Calculated shear modulus, maximum zone-centre phonon frequency without LO shift and Poisson's ratio of crystals that contain oxygen

The table below lists the shear modulus, maximum zone-centre phonon frequency without LO shift and Poisson's ratio of 20 crystals that contain oxygen, all calculated with PET-OMat-S in UPET.

```
crystal	shear modulus (GPa)	max. phonon at Γ, no LO shift (cm⁻¹)	Poisson's ratio
FeRuBi2O6 (R3)	33.2	609	0.356
ScInB2O6 (R-3)	72.5	1193	0.293
Fe2WMoO8 (P2)	46.0	838	0.342
TiTa2NbO8 (Cmm2)	87.8	708	0.331
Ta2VO6 (P-42_1m)	86.7	845	0.288
MgZnMo2O8 (P2)	36.8	814	0.367
Li4VInO6 (Cm)	23.8	818	0.305
KMnO2 (I-42d)	20.8	497	0.305
ScAlSb2O6 (C2/m)	68.8	813	0.254
VFeO3 (R32)	67.5	755	0.335
Ba2MnMoO6 (Fm-3m)	60.3	725	0.280
IrMoO5 (Amm2)	80.0	830	0.307
VZn2BO6 (R3)	49.4	1088	0.329
HfVO4 (Pmn2_1)	47.7	686	0.356
TaNb3O8 (Cmmm)	96.2	702	0.320
MgO (zinc blende)	52.7	489	0.299
ZrHf3O8 (P2/m)	96.2	768	0.299
Al2FeRuO6 (R3)	89.3	649	0.287
WSi3O8 (C2/m)	155.9	890	0.257
Al2CO (R-3m)	118.8	735	0.233
```

The maximum zone-centre phonon frequency without LO shift is highest for ScInB2O6 (1193 cm⁻¹) and lowest for MgO (489 cm⁻¹). Knowing the maximum zone-centre phonon frequency without LO shift of a crystal here tells us little about its shear modulus, since the two do not appear to be related in any clear way.

Whether every crystal listed here can be made is not something these calculations can answer, and some are known only on paper.